The table lists densities of states near the Fermi level for 6 crystals of three elements, calculated with PBE in CP2K 2026.2. The geometries come from an earlier relaxation with PBEsol. The column of mean atomic mass follows directly from each formula.

| crystal | structure | DOS within 0.2 eV of the Fermi level (states/eV per atom) | mean atomic mass (u) |
|---|---|---|---|
| ZrHf2Se6 | Immm | 0.320 | 102 |
| LaRuC | P4/nmm | 0.913 | 84 |
| Ni6SbTe2 | I4mm | 0.711 | 81 |
| CoPdGe2 | P2_1 | 0.508 | 78 |
| CuW2O6 | Fm-3m | 0.171 | 59 |
| Si3GeC2 | Imm2 | 0.128 | 30 |

By and large, the crystals with the higher mean atomic mass are also those with the higher density of states near the Fermi level. Against this tendency, the mean atomic mass of ZrHf2Se6 exceeds that of Ni6SbTe2 (102 u against 81 u), while its density of states near the Fermi level is lower: 0.320 states/eV per atom against 0.711 states/eV per atom. Of all entries, LaRuC has the highest density of states near the Fermi level (0.913 states/eV per atom) and Si3GeC2 the lowest (0.128 states/eV per atom).